My calculations with PBE in Quantum ESPRESSO 7.5 gave the band gap and effective electron mass of the 11 crystals of space group P3m1 shown in the table.

| crystal | band gap (eV) | electron mass (mₑ) |
|---|---|---|
| CsYWMoO8 | 4.166 | 1.54 |
| Cs2ZnCdBr3Cl3 | 3.281 | 0.39 |
| Sc2Al3BN6 | 2.244 | 0.70 |
| Zn2SeS | 1.394 | 0.13 |
| CaBe2CS | 1.235 | 0.61 |
| CuBiO2 | 0.939 | 0.52 |
| CdPbTe2 | 0.854 | 0.33 |
| AlIn5P6 | 0.704 | 0.06 |
| Si2SnC3 | 0.535 | 0.38 |
| Cd3HgS4 | 0.485 | 0.07 |
| Cd2HgS3 | 0.311 | 0.05 |

As far as I can see, the effective electron mass tends to be larger where the band gap is larger, with some exceptions. An example that breaks the pattern is Cs2ZnCdBr3Cl3 compared with CaBe2CS. Its band gap (3.281 eV) is larger than that of CaBe2CS (1.235 eV), and still its effective electron mass (0.39 mₑ) is smaller than the 0.61 mₑ of CaBe2CS.